## Calculated mean nearest-neighbour distance and density of states near the Fermi level of films that contain tungsten

Listed below are the mean nearest-neighbour distance and density of states near the Fermi level of 18 films that contain tungsten, each of them calculated at the LDA level with VASP 6.6.1.

| crystal | crystal structure | film | mean nearest-neighbour distance (Å) | DOS within 0.2 eV of the Fermi level (states/eV per atom) |
|---|---|---|---|---|
| Ta2W3MoSi3(010) | – | 9 Å, Mo at the surface | 2.50 | 0.8 |
| VWO4(010) | Cmmm | 6.7 Å | 1.87 | 0.6 |
| Ta3W2N5(11-20) | – | 7 Å, W at the surface | 2.11 | 0.5 |
| WMoGe2(10-10) | – | 8 Å, Ge at the surface | 2.49 | 0.7 |
| W3Mo3Si2Ge4(10-10) | – | 8 Å, Si at the surface | 2.48 | 0.7 |
| TiWO4(100) | I-4m2 | 3.9 Å | 1.85 | 0.5 |
| NbWMo(010) | Fmm2 | 6.7 Å | 2.70 | 1.0 |
| TaWSi(010) | – | 9 Å, Ta at the surface | 2.52 | 0.9 |
| Al5W(10-10) | P6_322 | 8.4 Å | 2.64 | 0.5 |
| NbWO4(100) | Cmmm | 3.5 Å | 1.94 | 0.6 |
| WN(11-20) | WC type | 10.0 Å | 2.13 | 0.5 |
| AgW2(001) | Fmmm | 6.9 Å | 2.67 | 0.9 |
| IrWO4(010) | Cmmm | 13.3 Å | 1.95 | 0.4 |
| W4P3N(100) | – | 11 Å, N at the surface | 2.26 | 0.6 |
| TaWMo(100) | Fmm2 | 4.7 Å | 2.52 | 1.4 |
| TiTaW2(010) | Cmm2 | 6.8 Å | 2.68 | 1.2 |
| W4P3C(100) | – | 11 Å, C at the surface | 2.32 | 0.4 |
| AlCoW(0001) | P3_112 | 8.5 Å | 2.47 | 0.7 |

In most cases, a crystal whose mean nearest-neighbour distance is larger than that of another also has the higher density of states near the Fermi level of the two, though some pairs depart from this pattern. An exception can be seen in Al5W(10-10) compared with AlCoW(0001), since Al5W(10-10) has a larger mean nearest-neighbour distance (2.64 Å as opposed to 2.47 Å) but a lower density of states near the Fermi level (0.5 states/eV per atom as opposed to 0.7 states/eV per atom). Although the mean nearest-neighbour distance of WMoGe2(10-10) (2.49 Å) is almost identical to that of TaWMo(100) (2.52 Å), the two differ markedly in density of states near the Fermi level, with 0.7 states/eV per atom against 1.4 states/eV per atom. Of all the crystals listed, NbWMo(010) shows the largest mean nearest-neighbour distance (2.70 Å), while the smallest mean nearest-neighbour distance belongs to TiWO4(100) (1.85 Å).